Effective hole mass, band gap and density for a set of crystals that contain oxygen

For 8 crystals that contain oxygen, we calculated the effective hole mass, band gap and density with rev-vdW-DF2, using VASP 6.6.1, and collect the results in the following table.

```
crystal   structure  hole mass (mₑ)  band gap (eV)  density (g/cm³)
HO         P4_12_12             5.5            4.0             1.88
Sn3O4        P2_1/c             2.8            2.0             5.94
Cu2SO4         P2/c             1.8            0.9             4.07
Ca3SO6       P2_1/m             1.3            3.5             3.06
ZnCdH4O4       P2/m             1.2            1.9             4.49
CdPb3O4        P4mm             0.9            1.3             8.61
Zn3PbO4         R3m             0.6            0.9             7.12
Bi2S2O       P4/nmm             0.2            0.9             7.53
```

In most cases, a larger effective hole mass goes together with a lower density. A comparison of Sn3O4 with Ca3SO6 runs against this tendency: Sn3O4 has a larger effective hole mass (2.8 mₑ against 1.3 mₑ), and yet its density, 5.94 g/cm³, is higher than the 3.06 g/cm³ of Ca3SO6.